Crystals that contain tin: minimum optical phonon frequency, formation energy and mean nearest-neighbour distance

17 crystals that contain tin were calculated with SevenNet-0 in SevenNet. The table gives their minimum optical phonon frequency, formation energy and mean nearest-neighbour distance. The column of mean atomic mass was taken from the formulas, not computed.

```
crystal,structure,min. optical phonon at Γ (cm⁻¹),formation energy (eV/atom),mean atomic mass (u),mean nearest-neighbour distance (Å)
Si5Sn2C,Cmm2,74.3,0.3117,48.7,2.19
Sn15C,Amm2,11.4,0.2173,112.0,2.71
SiGeSn2,P3m1,46.9,0.1005,84.5,2.54
ZnIn4SnN6,Cm,83.5,0.0400,60.6,2.11
CuAg2Sn,P2_1/m,60.3,0.0102,99.5,2.78
Si5SnC6,C2,178.8,-0.0700,27.6,1.92
NiCu2Sn,P2_1/m,67.6,-0.0832,76.1,2.60
Ni3Ag2PdSn2,Pm,64.7,-0.1026,92.0,2.68
V6GeSn,Pm-3,105.3,-0.1951,62.1,2.40
Co3Pt4Sn4,P3m1,19.8,-0.2028,130.2,2.62
PtSnSeS3,Ima2,33.6,-0.3308,81.5,2.46
TaAlSn2O6,Fm-3m,-152.4,-2.1407,54.1,2.11
ScTaSn2O6,P4/mmm,-221.6,-2.2627,55.9,2.15
BaZrSnPbO6,P4mm,-63.8,-2.3399,65.0,2.22
ScTaSn2O6,Pmm2,-126.6,-2.3529,55.9,2.03
BaCaTiSnO6,I-4,-85.4,-2.6614,44.0,2.13
HfSn3F10,Pmmm,-197.7,-2.6632,51.8,2.32
```

Si5Sn2C has the highest formation energy in the table, 0.3117 eV/atom, and HfSn3F10 the lowest, -2.6632 eV/atom. A higher minimum optical phonon frequency tends to go with a higher formation energy in this set. The trend breaks for V6GeSn and Sn15C. Although the minimum optical phonon frequency of V6GeSn is higher, at 105.3 cm⁻¹ against 11.4 cm⁻¹, its formation energy of -0.1951 eV/atom is lower than the 0.2173 eV/atom of Sn15C. Averaged over the 5 crystals that contain oxygen, the formation energy is -2.3515 eV/atom. The remaining entries average -0.2473 eV/atom.

A negative frequency in this table is an imaginary frequency. It shows that the crystal is not stable in the structure used here.